**Table of density, formation energy and lattice parameter a for crystals of space group P3m1 that contain tin**

The following density, formation energy and lattice parameter a of 9 crystals of space group P3m1 that contain tin come from calculations I ran in VASP 6.6.1 with rev-vdW-DF2.

| crystal | density (g/cm³) | formation energy (eV/atom) | a (Å) |
|---|---|---|---|
| ZrNbSn2Se4S4 | 5.050 | -0.824 | 3.68 |
| TiSn2SeS5 | 4.358 | -0.759 | 3.62 |
| HfVSnSe6 | 6.394 | -0.742 | 3.69 |
| Sn4SeS7 | 4.595 | -0.487 | 3.71 |
| PtWSnS6 | 6.388 | -0.487 | 3.51 |
| GeSn4Se8S2 | 5.540 | -0.307 | 3.79 |
| PtWSnSe6 | 7.836 | -0.261 | 3.68 |
| PtWSnTe6 | 8.470 | -0.038 | 3.96 |
| Cu2Ag5Sn5 | 8.499 | 0.141 | 3.18 |

Where the density is higher, the formation energy tends to be higher too. The tendency does not hold for HfVSnSe6 and GeSn4Se8S2. Although HfVSnSe6 has the higher density, 6.394 g/cm³ compared with 5.540 g/cm³, its formation energy of -0.742 eV/atom is lower than the -0.307 eV/atom of GeSn4Se8S2.

Taking only the 5 crystals that contain sulfur, the mean density is 5.186 g/cm³, compared with 7.800 g/cm³ for all other entries. I find the largest value of density for Cu2Ag5Sn5, 8.499 g/cm³, and the smallest for TiSn2SeS5, 4.358 g/cm³.

These results say nothing about whether each crystal can actually be made. Some of them exist only on paper.